This table covers 12 crystals that contain iron. Its columns give the net spin moments per atom. The numbers come from r2SCAN calculations run in VASP. Before these calculations, the structures were relaxed. The method used for that step was PBE. The mean atomic mass is not a calculated result. It follows directly from the chemical formula.

| crystal | structure | net moment per atom (μB) | mean atomic mass (u) |
|---|---|---|---|
| FeCo2Ni | R3m | 1.802 | 58.1 |
| MnFe4CoO8 | F-43m | 1.422 | 33.2 |
| FeCo2Ni2Ru | Pm | 1.385 | 65.4 |
| Fe2Ni2PdPt3 | Pmm2 | 1.258 | 115.1 |
| ScNbFe4 | P-6m2 | 1.211 | 60.2 |
| MnFeNi9Pt | P4mm | 1.135 | 69.5 |
| Fe6AsP2 | P-6 | 1.107 | 52.4 |
| ZrFe3Mo3Si6 | Cmm2 | 0.569 | 55.0 |
| Fe2SeS | P2_1/m | 0.006 | 55.7 |
| ZrFeH2 | Cmmm | 0.000 | 37.3 |
| BiFeO3 | R3m | 0.000 | 62.6 |
| FeSn | P6/mmm | 0.000 | 87.3 |

The net spin moment per atom and the mean atomic mass do not follow each other in any clear way. Knowing one does not tell you the other in this table. The table contains 3 crystals that contain cobalt. For these, the mean net spin moment per atom comes to 1.536 μB. For all others it comes to 0.587 μB.